### Calculated minimum direct gaps for crystals of two elements

Here are 19 crystals of two elements. The columns show minimum direct gaps. These are calculated values. The method is LDA (VWN), and the program is FLEUR. The structures came from an earlier relaxation. That relaxation used LDA. The atomic mass values are not results of the calculations. They follow from the composition in the formula.

\begin{tabular}{lrrr}
\hline
crystal & structure & minimum direct gap (eV) & mean atomic mass (u) \\
\hline
HfO2 & P4\_2/nmc & 4.610 & 70 \\
AlN & wurtzite & 4.365 & 20 \\
AlN & zinc blende & 4.333 & 20 \\
RbBr & CsCl type & 4.271 & 83 \\
ZrO2 & P4\_2/nmc & 4.070 & 41 \\
HfO2 & P4\_2/mnm & 3.905 & 70 \\
HfO2 & fluorite & 3.678 & 70 \\
Li2O & Pn-3m & 3.362 & 10 \\
TiO2 & C2/m & 3.008 & 27 \\
GaN & wurtzite & 2.112 & 42 \\
AlAs & zinc blende & 1.908 & 51 \\
TiO2 & rutile & 1.834 & 27 \\
GeO2 & rutile & 1.829 & 35 \\
GeO2 & P4\_2/mnm & 1.822 & 35 \\
AlSb & zinc blende & 1.447 & 74 \\
CO2 & rutile & 1.199 & 15 \\
ScN & P6\_3/mmc & 0.970 & 29 \\
Cu2O & Pn-3m & 0.709 & 48 \\
NiAs2 & C2/c & 0.519 & 70 \\
\hline
\end{tabular}

Compare the mean atomic mass with the minimum direct gap. No clear pattern appears. 3 of the crystals contain hafnium. Their mean minimum direct gap is 4.064 eV. For the others it is 2.360 eV.